## Bulk modulus, density and Young's modulus for crystals that contain oxygen

This table holds calculated bulk modulus, density and Young's modulus of 6 crystals that contain oxygen. Method: PBE+D3, program: CP2K 2026.2.

\begin{tabular}{lrrr}
\hline
crystal & bulk modulus (GPa) & density (g/cm³) & Young's modulus (GPa) \\
\hline
SiGeO4 (Pmmm) & 233.4 & 5.13 & 378 \\
SiGe2SnO8 (Pmmm) & 203.0 & 5.78 & 301 \\
LuGa3O6 (Cm) & 141.4 & 6.62 & 149 \\
Mg3CdO4 (Pm-3m) & 136.8 & 4.73 & 213 \\
MgCd3O4 (Pm-3m) & 128.5 & 6.88 & 142 \\
CdO (rock salt) & 125.0 & 7.85 & 118 \\
\hline
\end{tabular}

CdO has the highest density in the table, 7.85 g/cm³, and Mg3CdO4 the lowest, 4.73 g/cm³. Crystals with a higher density mostly have a lower Young's modulus. Compare SiGeO4 and Mg3CdO4: the density is higher for SiGeO4 (5.13 g/cm³, against 4.73 g/cm³), but the Young's modulus is higher (378 GPa, against 213 GPa).